For this report, 14 crystals that contain boron were studied. Their effective electron mass, mean nearest-neighbour distance and formation energy, as calculated with PBE in ABINIT 10.8.3, are shown in the table.

| crystal | electron mass (mₑ) | mean nearest-neighbour distance (Å) | formation energy (eV/atom) |
|---|---|---|---|
| ScAlGaBP4 (Pm) | 0.46 | 2.21 | −0.42 |
| AlBSbP (P3m1) | 0.27 | 2.17 | −0.08 |
| GaBP2 (P-4m2) | 0.26 | 2.12 | −0.19 |
| BAs (zinc blende) | 0.30 | 2.08 | −0.03 |
| BP (zinc blende) | 0.31 | 1.97 | −0.43 |
| Al3BP2N2 (Pm) | 0.37 | 1.87 | −0.67 |
| AlGaInB3P3N3 (P3) | 0.26 | 1.80 | −0.43 |
| B6P (R-3m) | 0.38 | 1.77 | −0.30 |
| BaSc2B2O7 (R32) | 0.64 | 1.63 | −2.97 |
| AlB5N6 (P31m) | 0.46 | 1.60 | −1.10 |
| BaScAlB2O7 (R3) | 0.58 | 1.59 | −2.89 |
| BaAl2B2O7 (R32) | 0.55 | 1.57 | −2.83 |
| Ga3InB4O12 (R32) | 0.45 | 1.51 | −2.04 |
| KBH4 (F-43m) | 0.69 | 1.50 | −0.40 |

In most cases, a crystal with a larger mean nearest-neighbour distance has a smaller effective electron mass. ScAlGaBP4 departs from this tendency: its mean nearest-neighbour distance is larger than that of AlGaInB3P3N3 (2.21 Å against 1.80 Å), yet its effective electron mass is larger (0.46 mₑ against 0.26 mₑ). The 3 crystals that contain barium have a mean effective electron mass of 0.59 mₑ, while the others have a mean effective electron mass of 0.38 mₑ.